**Tabulated density of states near the Fermi level and mean nearest-neighbour distance of crystals of four elements**

Listed below are 12 crystals of four elements together with their density of states near the Fermi level and mean nearest-neighbour distance, as calculated with PBE using VASP. The mean atomic mass in the table is not a calculated result but follows directly from the chemical formula.

```json
[
  {"crystal": "Zr2HfCN2", "structure": "P3m1", "mean atomic mass (u)": 66.8, "DOS within 0.2 eV of the Fermi level (states/eV per atom)": 0.301, "mean nearest-neighbour distance (Å)": 2.2923},
  {"crystal": "BiSbTe2Se", "structure": "Imm2", "mean atomic mass (u)": 133.0, "DOS within 0.2 eV of the Fermi level (states/eV per atom)": 0.647, "mean nearest-neighbour distance (Å)": 3.0666},
  {"crystal": "LaCo2BO6", "structure": "R32", "mean atomic mass (u)": 36.4, "DOS within 0.2 eV of the Fermi level (states/eV per atom)": 0.778, "mean nearest-neighbour distance (Å)": 1.7368},
  {"crystal": "Nb4BPSe2", "structure": "P-3m1", "mean atomic mass (u)": 71.4, "DOS within 0.2 eV of the Fermi level (states/eV per atom)": 0.556, "mean nearest-neighbour distance (Å)": 2.4565},
  {"crystal": "CaLi4HgSn2", "structure": "R-3m", "mean atomic mass (u)": 63.2, "DOS within 0.2 eV of the Fermi level (states/eV per atom)": 0.359, "mean nearest-neighbour distance (Å)": 2.8375},
  {"crystal": "MgZn2Hg2O5", "structure": "C2/m", "mean atomic mass (u)": 63.6, "DOS within 0.2 eV of the Fermi level (states/eV per atom)": 0.105, "mean nearest-neighbour distance (Å)": 2.1576},
  {"crystal": "Mn6Cd2CN", "structure": "P4/mmm", "mean atomic mass (u)": 58.0, "DOS within 0.2 eV of the Fermi level (states/eV per atom)": 0.699, "mean nearest-neighbour distance (Å)": 2.1740},
  {"crystal": "Ni2Ru2SiGe", "structure": "P3m1", "mean atomic mass (u)": 70.0, "DOS within 0.2 eV of the Fermi level (states/eV per atom)": 0.729, "mean nearest-neighbour distance (Å)": 2.4460},
  {"crystal": "YbMnReSb2", "structure": "P3m1", "mean atomic mass (u)": 131.5, "DOS within 0.2 eV of the Fermi level (states/eV per atom)": 0.496, "mean nearest-neighbour distance (Å)": 2.7361},
  {"crystal": "Si3Ge2PbC2", "structure": "Pm", "mean atomic mass (u)": 57.6, "DOS within 0.2 eV of the Fermi level (states/eV per atom)": 0.297, "mean nearest-neighbour distance (Å)": 2.1308},
  {"crystal": "Sr2NbAgO6", "structure": "Fm-3m", "mean atomic mass (u)": 47.2, "DOS within 0.2 eV of the Fermi level (states/eV per atom)": 0.269, "mean nearest-neighbour distance (Å)": 2.1735},
  {"crystal": "AlFe6AsN2", "structure": "I-42m", "mean atomic mass (u)": 46.5, "DOS within 0.2 eV of the Fermi level (states/eV per atom)": 0.622, "mean nearest-neighbour distance (Å)": 2.0030}
]
```

The mean nearest-neighbour distance ranges from 1.7368 Å for LaCo2BO6 to 3.0666 Å for BiSbTe2Se. The mean nearest-neighbour distance and the mean atomic mass tend to rise together: where the mean nearest-neighbour distance is larger, the mean atomic mass is mostly higher too. The trend does not hold for CaLi4HgSn2 and Ni2Ru2SiGe. Although the mean nearest-neighbour distance of CaLi4HgSn2 is larger, at 2.8375 Å compared with 2.4460 Å, its mean atomic mass is lower: 63.2 u against 70.0 u.